Calculated density of states near the Fermi level, distance to the site's neighbours and maximum atomic spin moment for 7 point defects in crystals that contain cobalt. Method PBEsol, program VASP 6.6.1.

| crystal | crystal structure | defect | DOS within 0.4 eV of the Fermi level (states/eV per atom) | mean distance to neighbours (Å) | max. spin moment of an atom (μB) |
|---|---|---|---|---|---|
| FeCo7 | P4/mmm | 14.3% Au | 1.189 | 2.5647 | 2.424 |
| Fe3Co | R-3m | 20% Ni | 0.866 | 2.4386 | 2.411 |
| FeCo5 | P-6m2 | 20% Al | 1.102 | 2.4943 | 2.271 |
| Co4PdPt3 | Pmmm | 8.33% Al | 1.203 | 2.6110 | 1.800 |
| Co2Ge | Pnma | 25% As | 1.003 | 2.4327 | 0.537 |
| Co3Sn2S2 | R-3m | Sb-doped, cell of 28 atoms | 0.581 | 2.6859 | 0.345 |
| Al4CoNi3 | Pmmm | 16.7% Ag | 0.465 | 2.5592 | 0.227 |

In this set, distance to the site's neighbours does not follow maximum atomic spin moment in any clear way. Range of distance to the site's neighbours: from 2.4327 Å for Co2Ge with 25% As to 2.6859 Å for Sb-doped Co3Sn2S2.